Calculations with PET-OMat-S+D3(BJ) in UPET gave the outward shift of the neighbours, defect formation energy and maximum shift of a host atom listed here for 15 point defects in crystals that contain sulfur.

```
crystal     crystal structure                                                                             defect  mean outward shift of neighbours (Å)  defect formation energy (eV)  max. shift of a host atom (Å)
ZrTiS4                  P-3m1                                                       Zr vacancy, cell of 23 atoms                                −0.043                          8.90                           0.05
Hf2Sn2SeS7                 Cm                                                       Hf vacancy, cell of 23 atoms                                 0.041                          6.18                           0.91
Al4SeS3                  P3m1                                          S vacancy (site 2 of 3), cell of 31 atoms                                −0.165                          3.90                           0.17
HfSeS                    P3m1                                                        S vacancy, cell of 26 atoms                                 0.236                          3.81                           0.24
W3MoS8                  P-6m2                                          S vacancy (site 1 of 4), cell of 47 atoms                                −0.030                          3.55                           0.04
Zr2SeS3                 P-3m1                                          S vacancy (site 2 of 3), cell of 35 atoms                                 0.323                          3.27                           0.34
In4Te2SeS                P3m1                                         In vacancy (site 1 of 4), cell of 31 atoms                                 0.235                          2.53                           1.27
PtSnTe2S2                  Cm                                                       Pt vacancy, cell of 23 atoms                                −0.160                          1.90                           2.08
Sn2SeS3                  P3m1  S vacancy (site 2 of 3), −1% biaxial strain in the (0001) plane, cell of 23 atoms                                 0.002                          1.87                           0.77
Cd4TeSeS2                 R3m                                                       Te vacancy, cell of 31 atoms                                −0.395                          1.78                           0.69
NiPS3                    C2/m                                                  S-on-P antisite, cell of 30 atoms                                 0.112                          1.75                           0.44
SbSI                     Pnma                                                  I-on-S antisite, cell of 24 atoms                                 0.205                          0.71                           0.26
Ga4SeS3                  P3m1                                   Se-on-S antisite (site 1 of 3), cell of 32 atoms                                 0.033                          0.35                           0.03
Sn3SeS5                  P3m1                                   Se-on-S antisite (site 1 of 5), cell of 36 atoms                                 0.028                          0.28                           0.06
WMoSe2S2                P-6m2                                                 Mo-on-W antisite, cell of 24 atoms                                −0.003                         −0.37                           0.01
```

The outward shift of the neighbours ranged from −0.395 Å for the Te vacancy in Cd4TeSeS2 to 0.323 Å for the S vacancy in Zr2SeS3. No clear relation between maximum shift of a host atom and outward shift of the neighbours showed up in this table. Taken as a group, the 3 crystals that contain tellurium averaged −0.107 Å in outward shift of the neighbours, the remaining ones 0.062 Å.

We considered neutral defects only, and their energies refer to the pure elements as the source and sink of atoms.